Maximum zone-centre phonon frequency without LO shift and heat capacity at 300 K for a set of crystals of three elements

This section reports the maximum zone-centre phonon frequency without LO shift and heat capacity at 300 K of 14 crystals of three elements. The values were computed at the PBEsol level using VASP 6.6.1.

```
crystal	structure	max. phonon at Γ, no LO shift (cm⁻¹)	isobaric heat capacity at 300 K (J/(K·mol of atoms))
K2PtBr4	P4/mmm	235.58	25.7
SnPbSe2	R-3m	141.64	25.4
AlCuAg	half-Heusler	243.82	24.4
HfSnSe4	I-4	236.12	24.1
ZnHgSe2	P-4m2	207.54	24.1
Ga2InSb3	I-4m2	207.94	24.0
LiPd2Sn	Heusler	359.61	23.9
NiSbS	P2_13	289.28	23.7
LiCu2Si	Heusler	447.16	22.5
Sr2ZnN2	I4/mmm	661.21	21.9
GaAlN2	P4/mmm	641.54	18.6
TiNbC2	P-6m2	661.52	17.9
GeSiC2	P-4m2	778.33	15.1
ScB3N4	P-43m	1003.57	13.7
```

The maximum zone-centre phonon frequency without LO shift ranges from 141.64 cm⁻¹ for SnPbSe2 to 1003.57 cm⁻¹ for ScB3N4. Crystals with a higher heat capacity at 300 K tend to have a lower maximum zone-centre phonon frequency without LO shift.

The tendency does not hold for AlCuAg and Ga2InSb3. Of the two, AlCuAg has the higher heat capacity at 300 K, at 24.4 J/(K·mol of atoms) compared with 24.0 J/(K·mol of atoms). Its maximum zone-centre phonon frequency without LO shift, however, is higher: 243.82 cm⁻¹ compared with 207.94 cm⁻¹. K2PtBr4 and ZnHgSe2 likewise do not follow the tendency. With 25.7 J/(K·mol of atoms), K2PtBr4 has a higher heat capacity at 300 K than ZnHgSe2, which reaches 24.1 J/(K·mol of atoms). The maximum zone-centre phonon frequency without LO shift of K2PtBr4 is nonetheless higher, at 235.58 cm⁻¹ against 207.54 cm⁻¹.